Collected here are 10 point defects in crystals that contain indium together with their distance to the site's neighbours and substitution energy, as calculated in UPET with PET-OMat-S.

```
crystal     crystal structure                             defect  mean distance to neighbours (Å)  substitution energy (eV)
In2Pt            antifluorite         Sn-doped, cell of 24 atoms                            3.024                       1.9
AlIn2As2P                P3m1         Pb-doped, cell of 24 atoms                            2.728                       1.2
Ga2InAs3                 Pmm2         Be-doped, cell of 24 atoms                            2.318                       0.5
ScAl2InN4                 I-4         Sn-doped, cell of 32 atoms                            2.120                       0.4
InSb              zinc blende         Cd-doped, cell of 32 atoms                            2.838                       0.3
Sc2GaIn3N6               P4mm          Y-doped, cell of 48 atoms                            2.385                       0.3
InTe                        –  Zn-doped, sheet, cell of 36 atoms                            2.696                       0.3
Ga3In5Ir4               P-43m         Ge-doped, cell of 24 atoms                            2.635                       0.2
InPd3                  I4/mmm         Sn-doped, cell of 32 atoms                            2.855                      -0.2
In3Sb2As                 Imm2         Se-doped, cell of 30 atoms                            2.831                      -0.5
```

Sorting the crystals by distance to the site's neighbours leaves their substitution energy without any recognisable pattern. Among these crystals, Se-doped In3Sb2As has the lowest substitution energy, -0.5 eV, and Sn-doped In2Pt the highest, 1.9 eV.

Here the defects carry no charge, and the energies refer to exchanging atoms with the pure elements.